Point defects in crystals that contain zirconium: distance to the site's neighbours and density of states near the Fermi level

The distance to the site's neighbours and density of states near the Fermi level of 10 point defects in crystals that contain zirconium were computed with PBEsol in SIESTA 5.4.2. The table collects the results.

| crystal | crystal structure | defect | mean distance to neighbours (Å) | DOS within 0.4 eV of the Fermi level (states/eV per atom) |
|---|---|---|---|---|
| ZrTiVN3 | P-3m1 | 16.7% S | 2.63 | 0.6 |
| ZrH | P4_2/mmc | 6.25% Hf | 2.01 | 0.5 |
| Zr2InC | P6_3/mmc | 25% Mg, −3% biaxial strain in the (0001) plane | 3.27 | 0.5 |
| Zr4Al2CN | P-3m1 | H-doped, cell of 32 atoms | 2.35 | 0.5 |
| Zr4TiN5 | R-3m | 20% S | 2.63 | 0.4 |
| ZrMoN2 | P-6m2 | 25% W | 2.11 | 0.4 |
| ZrTiSi2 | Pmn2_1 | 25% Ta | 2.65 | 0.4 |
| ZrTa2Nb3N6 | Amm2 | 8.33% O | 2.26 | 0.2 |
| ZrNbCN | R3m | 25% S | 2.49 | 0.2 |
| ZrTeSe | – | 14.3% Y, sheet | 2.92 | 0.2 |

Of all entries, Zr2InC with 25% Mg has the largest distance to the site's neighbours (3.27 Å). ZrH with 6.25% Hf has the smallest (2.01 Å). No clear relation between the distance to the site's neighbours and the density of states near the Fermi level is apparent in these data. With almost equal distances to the site's neighbours (2.63 Å and 2.65 Å), ZrTiVN3 with 16.7% S and ZrTiSi2 with 25% Ta still differ in density of states near the Fermi level: 0.6 states/eV per atom against 0.4 states/eV per atom.